Listed here are 13 crystals that contain boron together with their effective electron mass and birefringence. The values come from PBE calculations run in VASP 6.6.1.

```
crystal           electron mass (mₑ)  birefringence, extraordinary less ordinary index
B6P (R-3m)                     0.382                                              0.00
BP (zinc blende)               0.313                                              0.00
B4P3N (P-43m)                  0.465                                              0.00
RbBF4 (P4/mbm)                 0.527                                             -0.06
B6Sb (R-3m)                    0.217                                              0.08
AlBN2 (R3m)                    0.428                                             -0.03
BaTiAlBO6 (R3)                 2.056                                             -0.19
Al5BN6 (R3)                    0.339                                              0.05
AlB5N6 (P31m)                  0.458                                              0.02
AlBO3 (R-3c)                   0.870                                             -0.08
GaBO3 (R-3c)                   0.535                                             -0.12
B6As (R-3m)                    0.251                                              0.03
K2ZrB2O6 (R-3m)                1.084                                             -0.20
```

Of all entries, B6Sb shows the smallest effective electron mass, 0.217 mₑ, while BaTiAlBO6 shows the largest, 2.056 mₑ. As a rule, the effective electron mass is smaller where the birefringence is higher, though the trend is not strict.

For B4P3N and AlBN2, the relation is reversed. The birefringence of B4P3N is higher (0.00 against -0.03), but its effective electron mass is larger (0.465 mₑ against 0.428 mₑ). The 4 crystals that contain oxygen have a mean effective electron mass of 1.136 mₑ, while the others have a mean of 0.376 mₑ. Along the group series B6P 0.382 mₑ, B6As 0.251 mₑ, B6Sb 0.217 mₑ, the effective electron mass decreases without a break.